We calculate the elastic constant C11, mean nearest-neighbour distance and minimum direct gap of 12 crystals of three elements with PBE+D3, using CP2K, and collect the results in the table below.

| crystal | structure | C11 (GPa) | mean nearest-neighbour distance (Å) | minimum direct gap (eV) |
|---|---|---|---|---|
| In2SeS | P-6m2 | 67.1 | 2.610 | 0.4 |
| In2SeS | P-3m1 | 66.8 | 2.610 | 0.4 |
| SnPbCl6 | R3 | 21.4 | 2.549 | 2.4 |
| GaAgSe2 | I-42d | 75.3 | 2.488 | 0.3 |
| Sb2Te2S | R3m | 81.3 | 2.935 | 0.4 |
| LaLuO3 | P3m1 | 211.8 | 2.288 | 4.4 |
| In2BP3 | I-4m2 | 135.3 | 2.321 | 0.3 |
| Al2SeS | P-6m2 | 102.1 | 2.391 | 2.3 |
| Ge2CO2 | I-4m2 | 311.4 | 1.857 | 1.4 |
| SiSnC2 | P6_3mc | 330.7 | 1.957 | 3.0 |
| Ga2SeS | P-6m2 | 99.5 | 2.419 | 0.9 |
| In2SeS | R3m | 68.4 | 2.610 | 0.4 |

The largest value of the elastic constant C11 belongs to SiSnC2 (330.7 GPa) and the smallest to SnPbCl6 (21.4 GPa). Crystals with a larger mean nearest-neighbour distance mostly have a lower elastic constant C11. A comparison of Sb2Te2S and SnPbCl6 runs against this tendency. Sb2Te2S has the larger mean nearest-neighbour distance of the two (2.935 Å against 2.549 Å), while its elastic constant C11 (81.3 GPa) is higher than that of SnPbCl6 (21.4 GPa). The mean elastic constant C11 is 79.9 GPa among the 6 crystals that contain selenium and 182.0 GPa among the others. Along the series Al2SeS 102.1 GPa, Ga2SeS 99.5 GPa, In2SeS (P-6m2) 67.1 GPa, where only one element moves down its group, the elastic constant C11 falls at each step.